### Table of volume per atom and maximum atomic spin moment for crystals of four elements

Each of the 6 crystals of four elements in the table has its volume per atom and maximum atomic spin moment from a calculation with vdW-DF-cx, run in SIESTA.

| crystal | structure | volume per atom (Å³) | max. spin moment of an atom (μB) |
|---|---|---|---|
| FeCoCuPd | Pmmm | 12.18 | 2.9 |
| Sr3CdFe2O6 | C2/m | 13.90 | 2.7 |
| CoNiPdPt | Pmmm | 12.90 | 1.8 |
| CoAgPdSn | Pm | 15.83 | 1.4 |
| NbVMo2S8 | P-6m2 | 17.73 | 0.8 |
| NbReMo2S8 | P-6m2 | 17.82 | 0.3 |

As a rule, though not without exceptions, a larger volume per atom goes with a smaller maximum atomic spin moment in this table. The tendency does not hold for Sr3CdFe2O6 and CoNiPdPt. The volume per atom of Sr3CdFe2O6 is larger (13.90 Å³ against 12.90 Å³), but its maximum atomic spin moment is larger (2.7 μB against 1.8 μB). The 3 crystals that contain palladium have a mean volume per atom of 13.64 Å³, the others one of 16.48 Å³. The volume per atom ranges from 12.18 Å³ for FeCoCuPd to 17.82 Å³ for NbReMo2S8.